Table of effective hole mass and band gap for crystals that contain lead

This table gives the effective hole mass and band gap for 9 crystals that contain lead. The values come from calculations with PBE, done in FLEUR MaX-R8.1. All structures had first been relaxed with r2SCAN. The mean atomic mass in the table was not calculated. It is taken from the formula.

```json
[
  {"crystal": "PbCl2", "structure": "Pnma", "mean atomic mass (u)": 92.70, "hole mass (mₑ)": 2.06, "band gap (eV)": 3.86},
  {"crystal": "CsPbCl3", "structure": "cubic perovskite", "mean atomic mass (u)": 89.29, "hole mass (mₑ)": 0.20, "band gap (eV)": 2.09},
  {"crystal": "ZrTiPb2O6", "structure": "P4/mmm", "mean atomic mass (u)": 64.95, "hole mass (mₑ)": 0.45, "band gap (eV)": 1.69},
  {"crystal": "PbTiO3", "structure": "cubic perovskite", "mean atomic mass (u)": 60.61, "hole mass (mₑ)": 0.44, "band gap (eV)": 1.63},
  {"crystal": "CsPbI3", "structure": "cubic perovskite", "mean atomic mass (u)": 144.16, "hole mass (mₑ)": 0.14, "band gap (eV)": 1.42},
  {"crystal": "MgPb2SeS2", "structure": "I4/mmm", "mean atomic mass (u)": 96.97, "hole mass (mₑ)": 0.42, "band gap (eV)": 0.99},
  {"crystal": "PbTe", "structure": "rock salt", "mean atomic mass (u)": 167.40, "hole mass (mₑ)": 0.12, "band gap (eV)": 0.80},
  {"crystal": "CdPbSe2", "structure": "P-4m2", "mean atomic mass (u)": 119.39, "hole mass (mₑ)": 0.68, "band gap (eV)": 0.77},
  {"crystal": "PbS", "structure": "rock salt", "mean atomic mass (u)": 119.63, "hole mass (mₑ)": 0.14, "band gap (eV)": 0.44}
]
```

At the top of the range in band gap stands PbCl2, with 3.86 eV. At the bottom stands PbS, with 0.44 eV. The band gap and the mean atomic mass tend to move in opposite directions. Where the band gap is larger, the mean atomic mass is mostly lower. Compare PbCl2 with PbTiO3. The band gap is larger for PbCl2 (3.86 eV) than for PbTiO3 (1.63 eV). Still, the mean atomic mass of PbCl2 is higher, at 92.70 u against 60.61 u.